We calculated the formation energies of 14 crystals that contain bismuth with PBE, using GPAW 26.7.0, and the results are collected in the table. The mean atomic mass in the table is taken from the formula rather than from the calculations.

| crystal | mean atomic mass (u) | formation energy (eV/atom) |
|---|---|---|
| Na4Ta2NbBiO12 (I4/mmm) | 47 | -2.181 |
| Pd5SnBi (R3m) | 123 | -0.274 |
| RuBiO3 (R3c) | 72 | -0.895 |
| Li6LaYBi4 (P2/m) | 92 | -0.720 |
| Ba2Bi2O5 (P2_1/c) | 86 | -1.893 |
| Bi2Sb2Te3Se3 (Cm) | 128 | -0.236 |
| GePbBi2 (P3m1) | 174 | 0.182 |
| Ba2ZnBi2 (Ibam) | 152 | -0.763 |
| Bi2Sb2Te3Se3 (Pm) | 128 | -0.241 |
| GaInBiAs (P3m1) | 117 | -0.029 |
| Cs2TlBiF6 (Fm-3m) | 79 | -2.437 |
| Ag3BiSe3 (R3c) | 110 | -0.157 |
| BiSb (P2_1/m) | 165 | 0.008 |
| Ga2BiSb (I-42d) | 118 | -0.091 |

Of all the crystals listed, GePbBi2 has the highest formation energy (0.182 eV/atom) and Cs2TlBiF6 the lowest (-2.437 eV/atom). On the whole, crystals with a higher formation energy also have a higher mean atomic mass, though the pattern is not without exceptions. The tendency does not always hold. For GaInBiAs the formation energy is -0.029 eV/atom, for Ba2ZnBi2 it is -0.763 eV/atom. The mean atomic mass of GaInBiAs is 117 u, which is lower than the 152 u of Ba2ZnBi2. The 3 crystals that contain oxygen have a mean formation energy of -1.656 eV/atom, the others one of -0.433 eV/atom.